### Computed mean nearest-neighbour distance and elastic constant C12 of crystals that contain carbon

Let's start with the table. It holds the mean nearest-neighbour distance and elastic constant C12 of 6 crystals that contain carbon, all computed with PBE in VASP.

\begin{tabular}{lrr}
\hline
crystal & mean nearest-neighbour distance (Å) & C12 (GPa) \\
\hline
Nb2CO (P3m1) & 2.02 & 166.0 \\
Fe4C (Pm-3m) & 2.04 & 157.1 \\
ZrC (rock salt) & 2.36 & 103.9 \\
GeC (zinc blende) & 1.99 & 100.9 \\
Sc3CdC (Pm-3m) & 2.47 & 72.0 \\
CO2 (P4\_12\_12) & 1.38 & 22.8 \\
\hline
\end{tabular}

The mean nearest-neighbour distance spans from 1.38 Å for CO2 up to 2.47 Å for Sc3CdC. In this table there is no clear connection between the mean nearest-neighbour distance and the elastic constant C12.